## Band gap and formation energy for a set of crystals of space group Pmm2

Listed below are the band gap and formation energy of 15 crystals of space group Pmm2. All values were obtained from calculations with r2SCAN in the unnamed plane-wave code.

```
crystal       band gap (eV)  formation energy (eV/atom)
ZnCd2Pd                0.00                      −0.230
AlGaBiN                0.00                      −0.098
PtIrW2                 0.00                      −0.283
Ru2AsSe                0.00                       0.077
TiCo2RuSi8             0.00                      −0.325
Nb5VCoRh               0.00                      −0.142
In4Ni6AgPd             0.00                      −0.017
Ga2SbAs                0.35                      −0.311
ZnHgSeS                0.51                      −0.557
Zr3TiSe8               0.63                      −1.379
Zr3TiS8                1.10                      −1.641
Cs2Sn2Br3Cl3           1.14                      −1.550
AlGa3As3P              1.47                      −0.517
Al2Ga4AsP5             1.76                      −0.578
ZrHf2SiO8              2.44                      −3.201
```

A mean band gap of 1.39 eV is found for the 3 crystals that contain zirconium, compared with 0.44 eV for the rest. As a rule, the crystals with the higher formation energy are those with the smaller band gap. An exception is found in AlGa3As3P and Zr3TiSe8: AlGa3As3P has the higher formation energy of the two (−0.517 eV/atom against −1.379 eV/atom), yet its band gap is larger than that of Zr3TiSe8 (1.47 eV against 0.63 eV). Similarly, the tendency is not reproduced in the comparison of Al2Ga4AsP5 with Zr3TiS8. Of the two, Al2Ga4AsP5 has the higher formation energy (−0.578 eV/atom, compared with −1.641 eV/atom for Zr3TiS8), while its band gap (1.76 eV) is larger than that of Zr3TiS8 (1.10 eV).